Formation energy, density and volume per atom of crystals that contain aluminium

Calculations with MACE-MPA-0+D3(BJ), run in MACE, supplied the formation energy, density and volume per atom of the 16 crystals that contain aluminium collected in the table below. One column stands apart: the mean atomic mass is read off the formula, not obtained from the calculations.

| crystal | structure | mean atomic mass (u) | formation energy (eV/atom) | density (g/cm³) | volume per atom (Å³) |
|---|---|---|---|---|---|
| GaAl3N4 | R-3m | 25.84 | -1.1105 | 5.08 | 8.446 |
| Al2O3 | R-3c | 20.39 | -3.2616 | 3.95 | 8.576 |
| ScAlO3 | I4/mcm | 23.99 | -3.3282 | 4.26 | 9.356 |
| MgHfAl2O6 | P4/mmm | 35.28 | -2.8822 | 6.15 | 9.521 |
| MgAl2SiO6 | P-6m2 | 20.23 | -2.7157 | 3.46 | 9.698 |
| Al3B5N8 | Amm2 | 15.44 | -1.0000 | 2.48 | 10.352 |
| Al2GaN3 | P3m1 | 27.62 | -1.2433 | 4.26 | 10.763 |
| LuAlO3 | R32 | 49.99 | -3.4590 | 7.60 | 10.919 |
| BaAl2SnO6 | I-42m | 40.60 | -2.5516 | 6.00 | 11.240 |
| AlO | I4/mmm | 21.49 | -2.5338 | 2.89 | 12.345 |
| Al2GaInS6 | R3 | 43.09 | -0.8869 | 3.89 | 18.384 |
| Al6GaInAs8 | P1 | 59.11 | -0.3724 | 4.19 | 23.401 |
| AlGa2In3As3P3 | P31m | 69.05 | -0.2373 | 4.72 | 24.303 |
| Al2GaInSb4 | Pmm2 | 90.69 | -0.0796 | 4.99 | 30.162 |
| AlGaInSb3 | Imm2 | 96.13 | -0.0739 | 5.21 | 30.622 |
| AlIn2Sb3 | Cc | 103.65 | -0.0588 | 5.28 | 32.572 |

Of all the crystals listed, AlIn2Sb3 has the highest formation energy, namely -0.0588 eV/atom, and LuAlO3 the lowest, namely -3.4590 eV/atom. As a rule, crystals with a larger volume per atom here also have a higher formation energy, though the pattern is not without exceptions. The comparison between LuAlO3 and GaAl3N4 breaks the pattern. The volume per atom is 10.919 Å³ for LuAlO3 and 8.446 Å³ for GaAl3N4, but the formation energy of LuAlO3, -3.4590 eV/atom, is lower than the -1.1105 eV/atom found for GaAl3N4. Taken as a group, the 7 crystals that contain oxygen reach an average formation energy of -2.9617 eV/atom, whereas the rest average -0.5625 eV/atom. GaAl3N4 and Al2O3 are almost identical in volume per atom, at 8.446 Å³ and 8.576 Å³, yet their formation energy differs clearly: -1.1105 eV/atom against -3.2616 eV/atom.

The calculations leave aside whether these crystals can all be synthesised, and indeed some of them are known only on paper.